We calculated minimum direct gap and mean nearest-neighbour distance for 11 crystals that contain silicon. All values come from PBE calculations carried out in GPAW.

| crystal | minimum direct gap (eV) | mean nearest-neighbour distance (Å) |
|---|---|---|
| SiCO4 (I-4) | 7.13 | 1.437 |
| SiO2 (P4_2/mnm) | 4.87 | 1.782 |
| HfSiO4 (P6_3mc) | 4.76 | 1.693 |
| MgSiN2 (Pna2_1) | 4.39 | 1.840 |
| ZnSiO3 (C2/m) | 2.67 | 1.782 |
| Ge2SiN4 (Imma) | 2.32 | 1.918 |
| Ge2SiN4 (R3m) | 1.91 | 1.886 |
| SiGeSnS6 (Cc) | 1.86 | 2.220 |
| Ti3Pt3SiGe2 (P3m1) | 1.33 | 2.562 |
| MgV2SiO8 (Amm2) | 0.83 | 1.724 |
| ZrSi4C5 (Imm2) | 0.75 | 1.922 |

The minimum direct gap ranges from 0.75 eV for ZrSi4C5 to 7.13 eV for SiCO4. Crystals with a larger minimum direct gap tend to have a smaller mean nearest-neighbour distance, though not in every case. The comparison of Ge2SiN4 (Imma) with MgV2SiO8 runs against the tendency: the minimum direct gap of Ge2SiN4 (Imma) is larger (2.32 eV against 0.83 eV), whereas its mean nearest-neighbour distance is larger (1.918 Å against 1.724 Å). The 5 crystals that contain oxygen have a mean minimum direct gap of 4.05 eV, compared with 2.09 eV for the others.